Calculated Young's modulus, minimum direct gap, bulk modulus and elastic constant C11 of crystals of three elements

Calculated values of Young's modulus, minimum direct gap, bulk modulus and elastic constant C11 are tabulated for 14 crystals of three elements. The method is r2SCAN+D3(BJ)-ATM and the unnamed program.

| crystal | Young's modulus (GPa) | minimum direct gap (eV) | bulk modulus (GPa) | C11 (GPa) |
|---|---|---|---|---|
| Sc4InN5 (I4/m) | 362.7 | 1.832 | 210.97 | 393.0 |
| SiGeO4 (P-42_1m) | 456.1 | 4.045 | 285.23 | 392.5 |
| TiSiO4 (P-42_1m) | 398.0 | 2.035 | 270.28 | 363.1 |
| SnSiO4 (P-42_1m) | 359.5 | 2.961 | 249.64 | 330.2 |
| ZrSiO4 (P-42_1m) | 285.5 | 3.248 | 241.39 | 321.4 |
| WSeS (P-6m2) | 94.2 | 0.955 | 53.73 | 227.4 |
| TiSiO4 (F-43m) | 76.4 | 4.805 | 122.35 | 146.3 |
| Zn2SeS (P-4m2) | 85.6 | 2.212 | 73.72 | 126.6 |
| Ga3Sb2As (I-4m2) | 94.9 | 0.370 | 60.48 | 118.2 |
| Al3Sb2As (P3m1) | 88.1 | 0.723 | 62.26 | 112.5 |
| ZnCdSe2 (P-4m2) | 56.0 | 1.339 | 59.87 | 93.5 |
| In4SbP3 (P-43m) | 78.2 | 0.380 | 62.36 | 89.1 |
| Mg2SeS (P-4m2) | 51.4 | 3.517 | 56.13 | 88.7 |
| Au2BrF (I4_1md) | 14.8 | 1.149 | 25.22 | 33.0 |

There is a general tendency for the elastic constant C11 to increase with the Young's modulus. Compare Al3Sb2As with TiSiO4 (F-43m): the Young's modulus is 88.1 GPa and 76.4 GPa respectively, so Al3Sb2As has the higher Young's modulus, yet its elastic constant C11 is lower (112.5 GPa against 146.3 GPa). The 5 crystals that contain silicon have a mean Young's modulus of 315.1 GPa. The others average 102.9 GPa.